Degree of spin polarisation near the Fermi level, maximum atomic spin moment and density of states near the Fermi level of crystals of space group Pm-3m

The table below lists the degree of spin polarisation near the Fermi level, maximum atomic spin moment and density of states near the Fermi level of 9 crystals of space group Pm-3m, calculated with r2SCAN in VASP 6.6.1. The geometries come from an earlier relaxation with PBE. The mean atomic mass is determined by the formula and does not depend on the calculations.

```
crystal  degree of spin polarisation (%)  max. spin moment of an atom (μB)  DOS within 0.2 eV of the Fermi level (states/eV per atom)  mean atomic mass (u)
Mn3ZnN                                28                             3.210                                                       0.47                    49
ZnFe3C                                62                             2.410                                                       0.77                    49
ZnFe3N                                72                             2.463                                                       0.67                    49
Mn3GaN                                44                             2.989                                                       0.59                    50
Ni4N                                  73                             0.822                                                       1.41                    50
ZnCo3N                                44                             1.263                                                       0.52                    51
Mn3GaP                                50                             3.758                                                       0.31                    53
Co3SnC                                41                             1.023                                                       0.38                    62
Gd3AlC                                19                             6.828                                                       0.41                   102
```

Ni4N has the highest degree of spin polarisation near the Fermi level in the table, at 73 %, whereas the lowest degree of spin polarisation near the Fermi level belongs to Gd3AlC, at 19 %. Crystals with a higher degree of spin polarisation near the Fermi level tend to have a higher density of states near the Fermi level as well, although the trend is not perfect.

Compare Mn3GaP with Mn3ZnN: Mn3GaP has the higher degree of spin polarisation near the Fermi level (50 % against 28 %) but the lower density of states near the Fermi level (0.31 states/eV per atom against 0.47 states/eV per atom). With a degree of spin polarisation near the Fermi level of 72 %, ZnFe3N is very close to Ni4N (73 %), but the density of states near the Fermi level differs markedly between the two (0.67 states/eV per atom against 1.41 states/eV per atom).